Crystals of space group P4/mmm compared by degree of spin polarisation near the Fermi level and net spin moment per atom

The table lists the degree of spin polarisation near the Fermi level and net spin moment per atom of 9 crystals of space group P4/mmm, calculated with revPBE in GPAW 26.7.0. A separate method, PBE, was used to relax the structures first. Unlike the other columns, the mean atomic mass comes from the formula, not from the calculations.

\begin{tabular}{lrrr}
\hline
crystal & degree of spin polarisation (\%) & net moment per atom (μB) & mean atomic mass (u) \\
\hline
Fe6PtGe & 32.60 & 1.8 & 75 \\
Mn6GePb & 29.31 & 1.8 & 76 \\
Mn6GeSn & 2.48 & 1.6 & 65 \\
InFe2Co & 60.64 & 1.6 & 71 \\
GaFe2Co & 75.04 & 1.5 & 60 \\
AlFe2Co & 69.04 & 1.5 & 49 \\
Co2Cu & 79.61 & 1.2 & 60 \\
AlFeNi2 & 51.58 & 0.8 & 50 \\
Ba2TaMnO6 & 96.89 & 0.4 & 61 \\
\hline
\end{tabular}

As a tendency, the degree of spin polarisation near the Fermi level is lower where the net spin moment per atom is larger. An exception: GaFe2Co has a larger net spin moment per atom than AlFeNi2 (1.5 μB against 0.8 μB), and still its degree of spin polarisation near the Fermi level of 75.04 % is higher than that of AlFeNi2, 51.58 %. At 96.89 %, the degree of spin polarisation near the Fermi level of Ba2TaMnO6 is the highest. At 2.48 %, that of Mn6GeSn is the lowest.